The defect formation energy and maximum shift of a host atom of point defects in crystals that contain tellurium

In the table I have put together the defect formation energy and maximum shift of a host atom of 15 point defects in crystals that contain tellurium. I calculated every value myself in UPET 0.3.1 at the PET-OMat-S level.

| crystal | crystal structure | defect | defect formation energy (eV) | max. shift of a host atom (Å) |
|---|---|---|---|---|
| Mg2ZnHg2Te5 | Cm | Mg interstitial, cell of 31 atoms | -0.4 | 2.695 |
| Cd2TeSe | R3m | Te vacancy, −1.2% biaxial strain in the (0001) plane, cell of 27 atoms | 1.8 | 0.754 |
| Mg2ZnCdTe4 | Cm | Te vacancy (next to 3 Mg and 1 Zn), cell of 31 atoms | 3.3 | 0.705 |
| Rb2MnTe2 | Ibam | Mn vacancy, cell of 29 atoms | 1.0 | 0.459 |
| PbTe | rock salt | Pb interstitial, cell of 33 atoms | 2.6 | 0.450 |
| Tl5Te3 | I4/mcm | Tl vacancy (6-fold site), cell of 31 atoms | 1.2 | 0.369 |
| Al2CdTe4 | I-4 | Te-on-Al antisite (site 1 of 2), cell of 35 atoms | 2.6 | 0.368 |
| Zn2TeS | P3m1 | Te-on-Zn antisite (site 6 of 6), cell of 36 atoms | 2.9 | 0.310 |
| Pb5TeS4 | I4/m | Pb vacancy (next to 4 S and 2 Te), cell of 29 atoms | 1.5 | 0.296 |
| Mg3Te2Se | I-4m2 | Mg vacancy (next to 4 Te), cell of 29 atoms | 3.8 | 0.260 |
| SnPbTeS | R3m | Sn vacancy, cell of 27 atoms | 0.9 | 0.258 |
| MgCdTe2 | P3m1 | Cd vacancy, cell of 35 atoms | 2.3 | 0.217 |
| BiSbTe3 | – | Te vacancy (next to 1 Bi and 2 Sb), sheet, cell of 19 atoms | 1.4 | 0.158 |
| PtTe | R-3m | Pt interstitial, cell of 29 atoms | 1.4 | 0.081 |
| AlCuTe2 | R-3m | Al-on-Te antisite, cell of 28 atoms | 1.5 | 0.069 |

For these crystals, knowing the defect formation energy does not tell me much about the maximum shift of a host atom. I found the highest defect formation energy for the Mg vacancy in Mg3Te2Se, at 3.8 eV, while the lowest belongs to the Mg interstitial in Mg2ZnHg2Te5, at -0.4 eV.

I treated the defects as neutral, and the defect energies are given for exchange of atoms with the pure elements.